Table of net spin moment per atom and degree of spin polarisation near the Fermi level for crystals of space group P-6m2 that contain indium

The table lists net spin moment per atom and degree of spin polarisation near the Fermi level for 10 crystals of space group P-6m2 that contain indium, calculated with PBE in VASP.

```
crystal      net moment per atom (μB)  degree of spin polarisation (%)
Mn6InSn                           1.4                              3.3
LiGd2ZnIn2                        2.5                             18.2
Mn4AlInC2                         1.0                             20.9
Cr3In2Fe3                         0.8                             29.1
InCo2Sb                           0.4                             33.9
InCo4P                            0.5                             50.0
VIn2CS                            0.1                             50.8
LiCe2ZnIn2                        0.3                             64.5
Mn2In2N3Cl3                       0.7                             66.3
InCo4Bi                           0.7                             66.3
```

A higher degree of spin polarisation near the Fermi level generally goes with a smaller net spin moment per atom here, though not in every case. One exception: the degree of spin polarisation near the Fermi level of Mn2In2N3Cl3 is higher than that of InCo2Sb, 66.3 % against 33.9 %, yet its net spin moment per atom, 0.7 μB, is larger than 0.4 μB. InCo4Bi is another exception: its degree of spin polarisation near the Fermi level is higher than that of VIn2CS (66.3 % against 50.8 %), yet its net spin moment per atom is larger (0.7 μB against 0.1 μB).